# Table of calculated ionisation energy, surface energy, band gap and mean nearest-neighbour distance for films that contain arsenic

Calculations with PBEsol, carried out in GPAW, provided the ionisation energy, surface energy, band gap and mean nearest-neighbour distance of the 13 films that contain arsenic given in the table.

| crystal | crystal structure | film | ionisation energy (eV) | surface energy (J/m²) | band gap (eV) | mean nearest-neighbour distance (Å) |
|---|---|---|---|---|---|---|
| InBAs2(11-20) | R3m | 3.8 Å | 5.33 | 0.24 | 1.136 | 2.149 |
| GaIn2As3(100) | Imm2 | 6.3 Å | 4.95 | 0.62 | 0.321 | 2.523 |
| NaZnAs(100) | P4/nmm | 10.3 Å | 3.70 | 0.56 | 0.182 | 2.663 |
| AlGa4As5(100) | I-4 | 9.0 Å | 4.88 | 0.97 | 0.795 | 2.507 |
| GaAs(110) | zinc blende | 18.1 Å | 4.92 | 0.69 | 0.799 | 2.454 |
| In3As2P(100) | I-4m2 | 8.5 Å | 4.99 | 0.59 | 0.935 | 2.573 |
| Ga5InAs6(010) | Cm | 18.2 Å | 4.91 | 0.68 | 0.697 | 2.467 |
| Al3As2P(010) | Cc | 11.9 Å | 5.45 | 0.90 | 0.941 | 2.386 |
| GaAlAs2(11-20) | R3m | 6.0 Å | 5.21 | 0.80 | 0.205 | 2.453 |
| Al2InSbAs2(010) | Imm2 | 8.5 Å | 4.72 | 0.64 | 0.523 | 2.527 |
| Ga4InAs5(100) | I-4 | 18.2 Å | 4.95 | 0.94 | 0.812 | 2.498 |
| AlGa3SbAs3(010) | Cm | 8.2 Å | 4.96 | 0.64 | 0.848 | 2.473 |
| InAs(110) | zinc blende | 12.9 Å | 4.86 | 0.56 | 0.562 | 2.618 |

The mean nearest-neighbour distances and ionisation energies in the table are broadly anticorrelated: crystals with a larger mean nearest-neighbour distance mostly show a lower ionisation energy. One deviation from the trend is found when In3As2P(100) is compared with Ga5InAs6(010): with a larger mean nearest-neighbour distance (2.573 Å against 2.467 Å), In3As2P(100) nevertheless has an ionisation energy that is higher (4.99 eV against 4.91 eV). Of the crystals listed, Al3As2P(010) has the highest ionisation energy (5.45 eV) and NaZnAs(100) the lowest ionisation energy (3.70 eV).